Table of bulk modulus and density for crystals that contain iron

I used UPET with PET-OMat-S to calculate the bulk modulus and density for 12 crystals that contain iron. The table gives the values I obtained. The column with the mean atomic mass only depends on the formula, so it is not a calculated result. Calculations like these do not show whether all of these crystals can actually be made, and some of them exist only on paper.

```
crystal      structure  bulk modulus (GPa)  density (g/cm³)  mean atomic mass (u)
Ta4Fe2IrOs        R-3m              230.54           16.186                 152.2
MnFe3Pd2Pt2       Pmmm              119.78           12.183                 103.2
Fe2CoPt           Pmm2              137.58           11.976                  91.4
FePt3B4             Pm              241.72           13.860                  85.5
La2FeRuSi2       P-4m2               59.66            6.426                  81.8
Fe2Co3Ni2Pt       Fmm2              121.36           10.637                  75.1
MnFe4Ni3Pd2       P4mm              174.94            8.975                  66.7
MnFe2Ni12Pt       R-3m              182.73            9.714                  66.6
MnFe2Co           R-3m               93.57            8.916                  56.4
CrFeB             Fmmm              222.97            7.247                  39.6
FeCoNi4B6           Cm              267.33            7.210                  34.5
AlGaFe4O8        F-43m              143.70            5.028                  32.0
```

- For these crystals, knowing the bulk modulus does not tell me much about the density.
- The bulk modulus ranges from 59.66 GPa for La2FeRuSi2 to 267.33 GPa for FeCoNi4B6.
- Averaged over the 3 crystals that contain boron, the bulk modulus is 244.01 GPa. For the remaining crystals the average is 140.43 GPa.